Table of formation energy and volume per atom for crystals that contain zirconium

The unnamed code was used with r2SCAN+D3(BJ) for all entries. The table holds formation energy and volume per atom. It covers 9 crystals that contain zirconium.

```
crystal    structure  formation energy (eV/atom)  volume per atom (Å³)
BaCaZr2O6       Cmmm                     -3.5648                14.025
ZrS2          P2_1/c                     -1.8549                20.274
ZrTiSe6           Pm                     -1.0955                22.809
ZrSnS4         P-3m1                     -1.2407                22.827
Zr3SeS5           R3                     -1.8307                23.258
ZrHf3Se12         Cm                     -1.1962                23.670
ZrHfSe6          P-1                     -1.2143                23.766
Zr3TiTe8        R-3m                     -0.9771                31.006
ZrTe2           Cmce                     -1.0471                31.926
```

The volume per atom tends to follow the formation energy. Crystals whose formation energy is higher mostly have a volume per atom that is larger. ZrTiSe6 and Zr3SeS5 break this trend. ZrTiSe6 has the higher formation energy of the two, -1.0955 eV/atom against -1.8307 eV/atom. Yet its volume per atom is smaller: 22.809 Å³ against 23.258 Å³. The top value of the formation energy belongs to Zr3TiTe8: -0.9771 eV/atom. The bottom value belongs to BaCaZr2O6: -3.5648 eV/atom.